## The maximum gap near the Fermi level and outward shift of the neighbours of point defects in crystals that contain magnesium

The following table gives the calculated maximum gap near the Fermi level and outward shift of the neighbours of 13 point defects in crystals that contain magnesium. The calculations were carried out with PBE in VASP.

| crystal | crystal structure | defect | max. gap near the Fermi level (eV) | mean outward shift of neighbours (Å) |
|---|---|---|---|---|
| MgZnCdO3 | P3m1 | Cd-on-Mg antisite, cell of 24 atoms | 0.3 | 0.118 |
| MgZn2Cd3S6 | P3m1 | Mg-on-S antisite (site 4 of 6), cell of 36 atoms | 0.5 | 0.907 |
| MgZnTeSe | P3m1 | Mg-on-Zn antisite, cell of 36 atoms | 0.6 | 0.085 |
| MgCd4Se5 | R3m | Se vacancy (site 1 of 5), cell of 29 atoms | 1.0 | -0.226 |
| MgHgS2 | R3m | S vacancy (next to 3 Hg and 1 Mg), cell of 27 atoms | 1.3 | -0.317 |
| Mg7ZnO8 | C2/m | O vacancy (site 1 of 4), cell of 31 atoms | 1.3 | 0.013 |
| MgZnGeO4 | I2_12_12_1 | Ge-on-Zn antisite, cell of 28 atoms | 1.4 | 0.148 |
| MgZn2O3 | Cmc2_1 | Mg vacancy, cell of 23 atoms | 1.5 | 0.223 |
| MgZn5O6 | P31m | O vacancy (site 2 of 3), cell of 35 atoms | 1.8 | -0.186 |
| Mg5ZnO6 | P2/m | O vacancy (site 3 of 4), cell of 23 atoms | 2.2 | -0.035 |
| Mg3ZnO4 | P-42m | Zn vacancy, −1% biaxial strain in the (001) plane, cell of 31 atoms | 2.6 | 0.272 |
| Mg2TiGeO6 | R3 | Mg-on-Ge antisite, cell of 40 atoms | 3.2 | 0.134 |
| MgO | wurtzite | Mg vacancy, +2.25% biaxial strain in the (0001) plane, cell of 35 atoms | 3.2 | 0.199 |

For these crystals, knowledge of the maximum gap near the Fermi level gives no clear indication of the outward shift of the neighbours. The mean maximum gap near the Fermi level is 0.6 eV among the 3 crystals that contain cadmium and 1.9 eV among the remaining ones.